**Minimum direct gap and energy above the bulk of sheets that contain tin**

For 9 sheets that contain tin, the minimum direct gap and energy above the bulk were calculated with r2SCAN+D3(BJ) in VASP, and the results are collected below.

| crystal | form | minimum direct gap (eV) | energy above the bulk (J/m²) |
|---|---|---|---|
| TiSn2Se6 | single layer | 0.806 | 0.311 |
| GeSn3Se8 | single layer | 0.818 | 0.300 |
| Sn3Se5S | 4 layers | 0.990 | 0.309 |
| SnO2 | 5 layers | 2.583 | 0.423 |
| CdSn5O6 | single layer | 1.752 | 0.552 |
| PtSn2Se5S | single layer | 1.872 | 0.298 |
| CdSnS2 | 3 layers | 0.383 | 0.358 |
| Pt2Sn3S10 | 2 layers | 1.894 | 0.322 |
| Hf3SnSe2S6 | 2 layers | 0.281 | 0.319 |

- Among these crystals, Hf3SnSe2S6 has the smallest minimum direct gap, 0.281 eV, and SnO2 the largest, 2.583 eV.
- Sorting the crystals by minimum direct gap leaves their energy above the bulk without any recognisable pattern.
- If we separate the 5 crystals that contain selenium from the rest, their mean minimum direct gap is 0.953 eV, compared with 1.653 eV for the rest.